Table lists 10 point defects in crystals that contain oxygen with maximum atomic spin moment and maximum gap near the Fermi level, calculated with LDA in SIESTA 5.4.2. Relaxation was done separately, with PBEsol.

| crystal | crystal structure | defect | max. spin moment of an atom (μB) | max. gap near the Fermi level (eV) |
|---|---|---|---|---|
| BeO | P4_2/mnm | 12.5% N | 0.678 | 5.4 |
| ZnAl2O4 | spinel | Zn vacancy, cell of 27 atoms | 0.419 | 4.0 |
| TaAlO4 | C2/m | Cl-doped, cell of 36 atoms | 0.351 | 3.4 |
| Sc2Sn2O7 | Fd-3m | Sc vacancy, cell of 43 atoms | 0.242 | 2.8 |
| Na2GeO3 | Cmc2_1 | B-doped, cell of 36 atoms | 0.468 | 2.3 |
| Na2TaNbO6 | R-3 | Na-on-Ta antisite, cell of 40 atoms | 0.387 | 2.0 |
| GaInO3 | R32 | 25% Zn | 0.156 | 1.7 |
| NaNO3 | R-3c | N vacancy, cell of 39 atoms | 0.369 | 1.2 |
| K2TaSbO6 | Fm-3m | close pair of N dopants, cell of 40 atoms | 0.800 | 0.9 |
| Ta2O5 | Cmmm | 10% N | 0.658 | 0.9 |

The table gives no clear link between maximum atomic spin moment and maximum gap near the Fermi level.